## Energy above the bulk and density of states near the Fermi level across sheets that contain tellurium

Below are energy above the bulk and density of states near the Fermi level of 13 sheets that contain tellurium. The values come from rVV10 calculations run in VASP 6.6.1.

| crystal | form | energy above the bulk (J/m²) | DOS within 0.2 eV of the Fermi level (states/eV per atom) |
|---|---|---|---|
| B2TeC | 4 layers | 0.70 | 0.245 |
| CrTe2 | 2 layers | 0.62 | 0.630 |
| VNi3Te8 | 2 layers | 0.61 | 0.621 |
| VCr2Te4Se2 | 2 layers | 0.55 | 0.541 |
| SnPbTeSe2 | 3 layers | 0.55 | 0.431 |
| GaGeSbTe4 | single layer | 0.52 | 0.669 |
| NbWTe4 | 3 layers | 0.49 | 0.545 |
| Zr2TiWTe8 | 2 layers | 0.47 | 0.624 |
| MgTiSnTe4 | single layer | 0.47 | 0.532 |
| TaSnTe4 | 2 layers | 0.43 | 0.375 |
| TiVP2Te6 | single layer | 0.41 | 0.628 |
| MgSiTe3 | 2 layers | 0.40 | 0.471 |
| Sn2TeSeS2 | single layer | 0.38 | 0.244 |

Of all entries, GaGeSbTe4 shows the highest density of states near the Fermi level (0.669 states/eV per atom) and Sn2TeSeS2 the lowest (0.244 states/eV per atom). No clear link between energy above the bulk and density of states near the Fermi level appears in these data. The 4 crystals that contain tin have a mean density of states near the Fermi level of 0.396 states/eV per atom. The others average 0.553 states/eV per atom.